Below are the change in volume per atom and maximum gap near the Fermi level for 9 lead-doped crystals that contain sulfur. I computed every value with r2SCAN+rVV10 in the unnamed code.

```
crystal    crystal structure                      defect  change in volume (%)  max. gap near the Fermi level (eV)
BaYCuS3                 Cmcm  Pb-doped, cell of 36 atoms                  3.19                                1.29
GaCuS2                 I-42d  Pb-doped, cell of 32 atoms                  5.87                                0.95
CuInS2                 P-4m2  Pb-doped, cell of 32 atoms                  1.80                                0.71
AgGaS2                 I-42d  Pb-doped, cell of 64 atoms                  1.59                                0.69
InS                     Pnnm  Pb-doped, cell of 32 atoms                 -0.65                                0.43
Ga3InTeS3               P3m1  Pb-doped, cell of 32 atoms                  1.88                                0.36
GaCdSbS                  R3m  Pb-doped, cell of 28 atoms                  3.05                                0.30
GaTlSeS                P-6m2  Pb-doped, cell of 32 atoms                  1.95                                0.28
Cu2ZnSnS4              I-42m  Pb-doped, cell of 32 atoms                  3.91                                0.22
```

In these crystals the maximum gap near the Fermi level and the change in volume per atom look unrelated. The change in volume per atom runs from -0.65 % for Pb-doped InS up to 5.87 % for Pb-doped GaCuS2.